In the following table I have gathered the net spin moment per atom and density of states near the Fermi level of 12 crystals that contain copper, which were obtained from LDA calculations carried out in SIESTA. For the structures, I used geometries that had been relaxed earlier with PBEsol.

```
crystal                net moment per atom (μB)  DOS within 0.2 eV of the Fermi level (states/eV per atom)
Mn3Cu2PtSb3 (P3m1)                         1.41                                                      0.427
Mn2Cu3 (C2/m)                              1.23                                                      0.812
Co5Cu3 (Fmm2)                              0.95                                                      1.035
CrCuTeSe (P3m1)                            0.76                                                      0.254
Co3NiCu5Pt (P4mm)                          0.52                                                      1.123
Sr2FeCuO6 (Fm-3m)                          0.37                                                      0.478
AlCoCuRu (F-43m)                           0.33                                                      1.229
AlCoCuIr (F-43m)                           0.23                                                      1.068
Sr2CoCu2S2O2 (I4/mmm)                      0.20                                                      0.416
CoCuW4 (R-3m)                              0.00                                                      1.293
TiNbCu3 (I4mm)                             0.00                                                      0.666
Sc2CuO4 (R3m)                              0.00                                                      0.758
```

For these crystals, the density of states near the Fermi level and the net spin moment per atom vary without any clear connection to each other.